# Crystals that contain silver and their band gap and longitudinal speed of sound

Below are 13 crystals that contain silver. We calculated their band gap and longitudinal speed of sound with HSE06, using VASP 6.6.1. No calculation is needed for the mean atomic mass. The formula gives it.

| crystal | structure | mean atomic mass (u) | band gap (eV) | longitudinal speed of sound (km/s) |
|---|---|---|---|---|
| AlAgS2 | P3m1 | 49.74 | 2.86 | 5.323 |
| Al2GaAg3S6 | P31m | 53.30 | 2.47 | 5.028 |
| AgGaS2 | P3m1 | 60.43 | 1.85 | 4.418 |
| Mg2AlAgSe4 | I-42m | 62.42 | 2.87 | 4.365 |
| AlCd2AgSe4 | I-42m | 84.44 | 1.86 | 3.837 |
| Al2CuAgTe4 | I-4 | 91.97 | 2.12 | 3.786 |
| CaMgInAgSe4 | I-4 | 75.37 | 2.31 | 3.653 |
| AlAgTe2 | P-4m2 | 97.51 | 1.45 | 3.628 |
| Ca2InAgSe4 | I-42m | 77.34 | 2.32 | 3.446 |
| AlCd2AgTe4 | I-42m | 108.76 | 1.76 | 3.403 |
| AlCdAgHgTe4 | I-4 | 119.78 | 1.36 | 3.263 |
| AlAgHg2Te4 | I-42m | 130.80 | 0.95 | 3.143 |
| Ag2Se | Pn-3m | 98.24 | 2.42 | 2.659 |

Ag2Se has the lowest longitudinal speed of sound of all entries. AlAgS2 has the highest longitudinal speed of sound. As a rule, a higher longitudinal speed of sound comes with a lower mean atomic mass. There may be exceptions. Not all crystals follow it. AlCd2AgSe4 has a higher longitudinal speed of sound than CaMgInAgSe4, 3.837 km/s versus 3.653 km/s. Its mean atomic mass, however, is higher: 84.44 u versus 75.37 u. Of the crystals listed, 3 contain sulfur. Their longitudinal speed of sound averages 4.923 km/s, against 3.518 km/s for the others.